The table summarizes the density, minimum direct gap and mean nearest-neighbour distance computed for 9 crystals of three elements, using the rev-vdW-DF2 method as implemented in Quantum ESPRESSO 7.5. The mean atomic mass column is determined by the formula of each crystal, not by the calculations.

| crystal | structure | density (g/cm³) | minimum direct gap (eV) | mean atomic mass (u) | mean nearest-neighbour distance (Å) |
|---|---|---|---|---|---|
| Ge3Te2Se | P3m1 | 5.864 | 0.69 | 92.01 | 2.789 |
| Mo2TeS3 | P3m1 | 5.871 | 0.88 | 69.28 | 2.473 |
| MgPbO2 | P4/nmm | 5.984 | 1.77 | 65.88 | 2.164 |
| Ga8Se5S3 | P3m1 | 4.594 | 0.92 | 65.55 | 2.427 |
| ZrSn3S8 | C2/m | 4.219 | 0.71 | 58.65 | 2.581 |
| TiGeO4 | P-4m2 | 5.147 | 1.95 | 30.75 | 1.857 |
| GeSiO3 | R-3 | 3.992 | 3.73 | 29.74 | 1.828 |
| GaB5N6 | P-62m | 2.982 | 3.81 | 17.32 | 1.494 |
| B3PN2 | Cm | 2.612 | 1.70 | 15.24 | 1.549 |

Crystals with a larger minimum direct gap tend to show a smaller mean nearest-neighbour distance. An exception is provided by TiGeO4 and B3PN2: TiGeO4 has the larger minimum direct gap (1.95 eV against 1.70 eV), yet its mean nearest-neighbour distance is larger (1.857 Å against 1.549 Å).

A mean minimum direct gap of 0.84 eV is found for the 3 crystals that contain sulfur, and of 2.27 eV for the others. The largest minimum direct gap is found for GaB5N6 (3.81 eV), the smallest for Ge3Te2Se (0.69 eV).